**Maximum zone-centre phonon frequency without LO shift, minimum optical phonon frequency and density of crystals that contain nickel**

For 8 crystals that contain nickel I calculated the maximum zone-centre phonon frequency without LO shift, minimum optical phonon frequency and density with PET-OMat-S, using UPET 0.3.1. The results are in the table.

```
crystal     structure  max. phonon at Γ, no LO shift (cm⁻¹)  min. optical phonon at Γ (cm⁻¹)  density (g/cm³)
CdNiSi2O6        C2/c                                 978.9                             65.7             4.66
Ni2AsPS2         P2_1                                 386.3                            120.9             5.36
LuCoNiO4          R3m                                 647.6                             88.9             7.06
MnFeCo3Ni3       P4mm                                 281.9                            148.4             8.66
LaNi2SnPb        I4mm                                 224.4                            -56.0             8.85
Co2Ni3           Immm                                 264.3                            123.0             9.06
Co10NiRh5          Pm                                 267.4                             97.5            10.06
NiRu2Mo          P2/m                                 264.5                           -149.2            10.77
```

- Of all the crystals in the table, MnFeCo3Ni3 came out with the highest minimum optical phonon frequency, 148.4 cm⁻¹, while NiRu2Mo came out with the lowest minimum optical phonon frequency, -149.2 cm⁻¹.
- There was no clear trend between the minimum optical phonon frequency and the density in this set.
- With almost equal minimum optical phonon frequency, 120.9 cm⁻¹ for Ni2AsPS2 and 123.0 cm⁻¹ for Co2Ni3, the two still differed clearly in density, 5.36 g/cm³ against 9.06 g/cm³.
- Averaged over the 4 crystals that contain cobalt, the minimum optical phonon frequency was 114.5 cm⁻¹. For the others the mean was -4.6 cm⁻¹.

Negative entries in the phonon frequency table were imaginary frequencies. Where they appeared, the structure was not stable in the form that was computed.